The formation energy, volume per atom and band gap below were calculated for 12 crystals that contain sodium with r2SCAN, using the unnamed plane-wave code.

```
crystal       structure  formation energy (eV/atom)  volume per atom (Å³)  band gap (eV)
NaLuRhSb          P-43m                     -0.5136                  20.7           0.00
Na2Au            I4/mcm                     -0.2838                  24.9           0.00
NaLiTe2            P3m1                     -0.8122                  29.1           0.33
NaV2O5             Pmmn                     -2.5672                  12.2           0.54
NaBiS2         I4_1/amd                     -0.8720                  23.4           1.05
NaCrSe2            R-3m                     -1.1048                  20.7           1.08
NaBiO2             R-3m                     -1.3589                  15.0           1.30
K2NaAlAs2          Ibam                     -0.7342                  27.1           1.65
CsNaSe     half-Heusler                     -1.0810                  40.6           1.97
ThNaCuS3           Cmcm                     -1.6242                  22.7           2.18
NaLaTi2O6        P4/mmm                     -3.3302                  11.7           2.40
NaO               P-62m                     -1.1982                  12.1           2.48
```

At 40.6 Å³, the volume per atom of CsNaSe is the largest in the table. At 11.7 Å³, that of NaLaTi2O6 is the smallest. Where the volume per atom is larger, the formation energy is usually higher too. CsNaSe goes against this: its volume per atom is larger than that of NaLuRhSb (40.6 Å³ against 20.7 Å³), yet its formation energy is lower (-1.0810 eV/atom against -0.5136 eV/atom).